## Sheets that contain tellurium: ionisation energy, band gap and electron affinity

The table lists 12 sheets that contain tellurium. For each one it gives the ionisation energy, band gap and electron affinity. All values were calculated with LDA in SIESTA 5.4.2. Before these calculations, the structures were relaxed with a different method, PBE+D3(BJ).

```
crystal,form,ionisation energy (eV),band gap (eV),electron affinity (eV)
Sc2Te3,2 layers,5.389,0.272,5.12
Hf3TeSe5,single layer,5.452,0.274,5.18
GaTe,4 layers,4.758,0.379,4.38
BiSb3Te3Se3,2 layers,5.074,0.402,5.04
CrSiTe3,2 layers,5.160,0.404,4.76
CuTe2Cl,3 layers,5.310,0.609,4.70
CaAsTe3,single layer,5.804,0.719,5.08
BiSbTe3,single layer,5.382,0.860,4.52
Bi5SbTe9,single layer,5.441,0.950,4.49
Bi2Te3,single layer,5.600,1.021,4.58
Ga4Te2SeS,single layer,5.734,1.516,4.22
InTe,single layer,5.614,1.530,4.08
```

Crystals with a larger electron affinity tend to have a smaller band gap. Take CaAsTe3 and GaTe. The electron affinity of CaAsTe3 is larger (5.08 eV vs. 4.38 eV), but its band gap is larger (0.719 eV vs. 0.379 eV). This goes against the trend. InTe has the largest band gap in the table, with 1.530 eV. Sc2Te3 has the smallest band gap, with 0.272 eV.